**Calculated defect formation energy and maximum shift of a host atom for point defects in crystals that contain tellurium**

The table below gives defect formation energy and maximum shift of a host atom for 11 point defects in crystals that contain tellurium, all calculated with rev-vdW-DF2 using VASP.

```
crystal      crystal structure                                              defect  defect formation energy (eV)  max. shift of a host atom (Å)
Mo4Te2SeS5                P3m1                   Te interstitial, cell of 37 atoms                           2.4                           1.48
MoTe2                 P6_3/mmc                    O interstitial, cell of 25 atoms                          -1.0                           0.09
In2TeSe                 Pmn2_1   Se-on-Te antisite (site 1 of 2), cell of 32 atoms                          -0.4                           0.08
WMoTe3Se                  P3m1          Te vacancy (site 3 of 3), cell of 23 atoms                           2.5                           0.25
GeSb2Te4                   R3m                   Ge interstitial, cell of 29 atoms                           1.7                           0.36
YGe2SbTe5                 P3m1         Te vacancy (next to 6 Ge), cell of 35 atoms                           2.5                           0.18
CrSiTe3                    R-3                   Si interstitial, cell of 31 atoms                           2.2                           0.23
W2Mo2Te5Se3               P3m1          Te vacancy (site 5 of 5), cell of 35 atoms                           2.3                           0.26
WMoTe4                   P-3m1          Te vacancy (site 3 of 4), cell of 35 atoms                           2.8                           0.27
PdPtTe2                    R3m  Pt-on-Te antisite (next to 3 Pd), cell of 28 atoms                           1.8                           0.32
NbMoTe4                  P-6m2                 Te-on-Mo antisite, cell of 24 atoms                           3.6                           0.21
```

Defect formation energy ranges from -1.0 eV for the O interstitial in MoTe2 up to 3.6 eV for the Te-on-Mo antisite in NbMoTe4. I see no clear relation between maximum shift of a host atom and defect formation energy in this table. I treat the defects as neutral, with energies given for atoms exchanged with the pure elements.